For 10 point defects in crystals that contain oxygen, the outward shift of the neighbours and density of states near the Fermi level were calculated with PBEsol, using VASP 6.6.1, and are collected in the table.

```
crystal       crystal structure                                                                        defect  mean outward shift of neighbours (Å)  DOS within 0.4 eV of the Fermi level (states/eV per atom)
BaSrNb2O6                 Fm-3m                                                  Nb vacancy, cell of 29 atoms                                   0.1                                                       0.07
PtMoO4                     Cmmm                                           Mo-on-Pt antisite, cell of 24 atoms                                  -0.1                                                       0.49
Sc2CO                      R-3m                                                   C vacancy, cell of 27 atoms                                   0.1                                                       0.18
MnO2                   P4_2/mnm                                                   O vacancy, cell of 23 atoms                                   0.1                                                       0.33
ReWO6                      Cmmm                                     O vacancy (site 2 of 6), cell of 23 atoms                                   0.2                                                       0.33
IrRuO4                     Cmmm  Ru-on-Ir antisite, −1.5% biaxial strain in the (100) plane, cell of 24 atoms                                   0.0                                                       0.52
AgO                    P4_2/mmc                                                   O vacancy, cell of 31 atoms                                  -0.2                                                       0.43
RuBiO3                      R3c                                           Ru-on-Bi antisite, cell of 30 atoms                                  -0.2                                                       0.57
ReTcO6                   P4/mmm                                           Re-on-Tc antisite, cell of 32 atoms                                   0.0                                                       0.24
HfWSi4Sn2O16              P-4m2                              W-on-Si antisite (site 2 of 3), cell of 24 atoms                                   0.2                                                       0.23
```

The highest density of states near the Fermi level in the table is found for the Ru-on-Bi antisite in RuBiO3 (0.57 states/eV per atom), the lowest for the Nb vacancy in BaSrNb2O6 (0.07 states/eV per atom). Crystals with a larger outward shift of the neighbours mostly have a lower density of states near the Fermi level. An exception is seen for the O vacancy in ReWO6 and the Nb vacancy in BaSrNb2O6: the O vacancy in ReWO6 has the larger outward shift of the neighbours of the two (0.2 Å against 0.1 Å), yet its density of states near the Fermi level is higher (0.33 states/eV per atom against 0.07 states/eV per atom). A further exception is given by the Ru-on-Ir antisite in IrRuO4 and the O vacancy in AgO: the outward shift of the neighbours of the Ru-on-Ir antisite in IrRuO4 is larger (0.0 Å against -0.2 Å), yet its density of states near the Fermi level is higher (0.52 states/eV per atom against 0.43 states/eV per atom).